# Calculated lattice parameter a and density: crystals of space group P3m1 that contain sulfur

Here 7 crystals of space group P3m1 that contain sulfur are listed with lattice parameter a and density. These values were calculated in Quantum ESPRESSO 7.5 with AM05. The mean atomic mass is taken from the formula, not from the calculations.

| crystal | mean atomic mass (u) | a (Å) | density (g/cm³) |
|---|---|---|---|
| MgCdS2 | 50.2 | 4.0912 | 3.486 |
| MgZn3S4 | 43.6 | 3.8361 | 3.609 |
| Zn6TeS5 | 56.7 | 3.8728 | 4.569 |
| Be3HgSeS3 | 50.3 | 3.6197 | 4.807 |
| Cd3HgSeS3 | 89.1 | 4.1947 | 5.671 |
| Cd2HgSeS2 | 94.8 | 4.2025 | 6.003 |
| Cd2Hg2SeS3 | 100.1 | 4.2038 | 6.330 |

At 4.2038 Å, Cd2Hg2SeS3 has the largest lattice parameter a in the table. At the other end stands Be3HgSeS3, with 3.6197 Å. The mean atomic mass and the lattice parameter a tend to rise together in this table. The tendency fails for Zn6TeS5 and MgCdS2. The mean atomic mass is 56.7 u for Zn6TeS5 and 50.2 u for MgCdS2. The lattice parameter a is 3.8728 Å for Zn6TeS5 and 4.0912 Å for MgCdS2, so that of Zn6TeS5 is smaller. A calculated crystal need not be one that can be made. Several of these exist only on paper.